The table below gives the mean nearest-neighbour distance and Fermi velocity of 8 crystals of the CsCl type, as calculated with LDA in GPAW 26.7.0.

```
crystal	mean nearest-neighbour distance (Å)	mean Fermi velocity (×10⁵ m/s)
VFe	2.4337	2.6
YCd	3.1511	2.8
ZrCu	2.7628	3.1
LuCd	3.0763	4.2
MnSi	2.3842	4.3
NiSn	2.6978	6.2
NiSi	2.4114	7.1
PtSn	2.8546	7.5
```

Comparison of the Fermi velocity with the mean nearest-neighbour distance reveals no consistent tendency in either direction. The largest mean nearest-neighbour distance in the table belongs to YCd (3.1511 Å). The smallest is that of MnSi (2.3842 Å).